We calculated the band gaps of 12 crystals of four elements with r2SCAN, using GPAW 26.7.0. The table shows the results. Before these calculations, the structures were relaxed with a different method, PBE. The mean atomic mass was not calculated with the method above. It follows from the chemical formula.

| crystal | structure | band gap (eV) | mean atomic mass (u) |
|---|---|---|---|
| Li6MoSiO8 | Pm | 2.929 | 18 |
| MgZnSi2N4 | Pc | 3.919 | 25 |
| Li2NbSbO6 | R3 | 3.465 | 32 |
| HfTiSi2O8 | I-4m2 | 2.872 | 34 |
| KLaTi2O6 | Amm2 | 2.513 | 37 |
| ScVSiGe | P2_1 | 0.000 | 49 |
| Ti3TaSi3Ge | Pm | 0.000 | 60 |
| AlInAsP | Pmm2 | 1.369 | 62 |
| VWCO | P3m1 | 0.000 | 66 |
| Ta4VWC6 | P3m1 | 0.000 | 86 |
| Ti2TaPd3Ge3 | Amm2 | 0.000 | 90 |
| Cs2SnPbI6 | P4/mmm | 1.029 | 135 |

As a tendency, the mean atomic mass decreases as the band gap increases, so crystals with a larger band gap mostly show a lower mean atomic mass. Cs2SnPbI6 goes against this tendency: its band gap is larger than that of ScVSiGe (1.029 eV against 0.000 eV), yet its mean atomic mass is higher (135 u against 49 u). On average, the band gap is 0.000 eV for the 3 crystals that contain germanium and 2.011 eV for the rest.